What follows is a table of 11 crystals that contain nitrogen together with their formation energy and Poisson's ratio. The values are not measured but calculated, using r2SCAN as implemented in the unnamed plane-wave code.

| crystal | structure | formation energy (eV/atom) | Poisson's ratio |
|---|---|---|---|
| Ba3N | P6_3/mcm | -0.454 | 0.338 |
| W2N | P-31m | -0.048 | 0.335 |
| Mo2N | P-31m | -0.318 | 0.323 |
| AlIn3N4 | P3m1 | -0.386 | 0.315 |
| AlIn5N6 | P31m | -0.335 | 0.309 |
| Ta2WN3 | P-62m | -0.998 | 0.306 |
| TaWMoN3 | P3m1 | -0.613 | 0.289 |
| TaMo2N3 | P-62m | -0.717 | 0.280 |
| Zr2HfAlN | Cmcm | -1.084 | 0.230 |
| Sc3AlN4 | R-3m | -1.948 | 0.213 |
| Hf4C3N | Pm-3m | -1.392 | 0.184 |

The Poisson's ratio broadly follows the formation energy, so that crystals whose formation energy is higher tend to have a Poisson's ratio that is higher too. The tendency does not hold everywhere. Compared with Ba3N, Mo2N has the higher formation energy (-0.318 eV/atom against -0.454 eV/atom) but a Poisson's ratio that is lower, 0.323 against 0.338. Of the crystals listed, Ba3N has the highest Poisson's ratio, 0.338, and Hf4C3N the lowest, at 0.184.